**Crystals that contain ruthenium: Debye temperature, shear modulus, maximum zone-centre phonon frequency without LO shift and elastic constant C33**

This covers 8 crystals that contain ruthenium. The Debye temperature, shear modulus, maximum zone-centre phonon frequency without LO shift and elastic constant C33 in the table were all obtained from MACE-MPA-0 calculations in MACE.

| crystal | elastic Debye temperature (K) | shear modulus (GPa) | max. phonon at Γ, no LO shift (cm⁻¹) | C33 (GPa) |
|---|---|---|---|---|
| Ba3CaRu2S9 (P-3m1) | 211.6 | 14.22 | 361 | 78.2 |
| Ba2TaRuO6 (P4/mmm) | 419.2 | 71.40 | 615 | 198.7 |
| MnNi9PtRu (P4mm) | 441.7 | 94.23 | 239 | 279.0 |
| Ru3Ge (P6_3/mmc) | 321.9 | 58.97 | 212 | 417.1 |
| LiCuRu2O6 (R32) | 466.8 | 54.68 | 627 | 187.5 |
| IrRu7 (P-6m2) | 547.6 | 212.84 | 216 | 637.4 |
| NiCuRu2 (P3m1) | 440.5 | 101.11 | 232 | 339.4 |
| CoNiRu2 (R-3m) | 497.2 | 128.35 | 199 | 408.5 |

There is a general tendency for the maximum zone-centre phonon frequency without LO shift to be lower where the elastic constant C33 is higher, with some exceptions. A case that breaks the pattern is IrRu7. Its elastic constant C33 is higher than that of CoNiRu2 (637.4 GPa vs. 408.5 GPa), and still its maximum zone-centre phonon frequency without LO shift is higher, 216 cm⁻¹ against 199 cm⁻¹ for CoNiRu2. LiCuRu2O6 has the highest maximum zone-centre phonon frequency without LO shift in the table (627 cm⁻¹), and CoNiRu2 has the lowest maximum zone-centre phonon frequency without LO shift (199 cm⁻¹).